## Crystals of space group I4/mmm that contain oxygen: densities of states near the Fermi level

The table lists the densities of states near the Fermi level of 7 crystals of space group I4/mmm that contain oxygen, calculated with LAK in VASP. We relax all structures with PBE before these calculations. The mean atomic mass does not come from the calculations. It follows directly from the formula.

| crystal | DOS within 0.2 eV of the Fermi level (states/eV per atom) | mean atomic mass (u) |
|---|---|---|
| Sr2RhO4 | 0.328 | 49 |
| Sr2MoO4 | 0.344 | 48 |
| Y4Sb2O | 0.421 | 88 |
| Sr2RuO4 | 0.182 | 49 |
| Pr2CuO4 | 0.391 | 58 |
| Sr2IrO4 | 0.527 | 62 |
| Lu4Sb2O | 0.391 | 137 |

Sr2IrO4 has the highest density of states near the Fermi level in the table, at 0.527 states/eV per atom, and Sr2RuO4 the lowest, at 0.182 states/eV per atom. A higher mean atomic mass usually goes with a higher density of states near the Fermi level in this set. Compare Lu4Sb2O and Sr2IrO4. The mean atomic mass of Lu4Sb2O is higher, 137 u against 62 u, yet its density of states near the Fermi level of 0.391 states/eV per atom is lower than the 0.527 states/eV per atom of Sr2IrO4.